### Calcium-doped crystals: distance to the site's neighbours and change in volume per atom

The table below lists the distance to the site's neighbours and change in volume per atom of 11 calcium-doped crystals, all calculated with MACE-MPA-0 in MACE 0.3.16.

```
crystal    crystal structure                                                               defect  mean distance to neighbours (Å)  change in volume (%)
LuScSi2O7                 C2                                           Ca-doped, cell of 44 atoms                           2.3645                   2.2
YScGaN3                 P3m1                                           Ca-doped, cell of 24 atoms                           2.3944                   2.4
ZnTe                wurtzite                                           Ca-doped, cell of 36 atoms                           2.9943                   2.2
LuScB2O6                 R-3                                           Ca-doped, cell of 40 atoms                           2.3661                   2.2
ZnO                 wurtzite                                           Ca-doped, cell of 36 atoms                           2.2051                   2.0
MgO                rock salt                                           Ca-doped, cell of 54 atoms                           2.2442                   1.8
K2MgH4                I4/mmm  Ca-doped, +3.6% biaxial strain in the (001) plane, cell of 63 atoms                           2.5472                  -0.6
BaSi2                 P6/mmm                                           Ca-doped, cell of 36 atoms                           3.3936                  -1.3
Sr2LaRuO6                R-3                                           Ca-doped, cell of 40 atoms                           2.3173                  -1.7
BaPbSeS                  R3m                                           Ca-doped, cell of 28 atoms                           2.9904                  -1.6
NaFeO2                  C2/m                                           Ca-doped, cell of 32 atoms                           2.3729                   0.4
```

The largest distance to the site's neighbours belongs to Ca-doped BaSi2 (3.3936 Å), the smallest to Ca-doped ZnO (2.2051 Å). Distance to the site's neighbours and change in volume per atom don't follow each other in any obvious way here. 6 of the crystals contain oxygen. Their distance to the site's neighbours averages 2.3117 Å, while the others come to 2.8640 Å.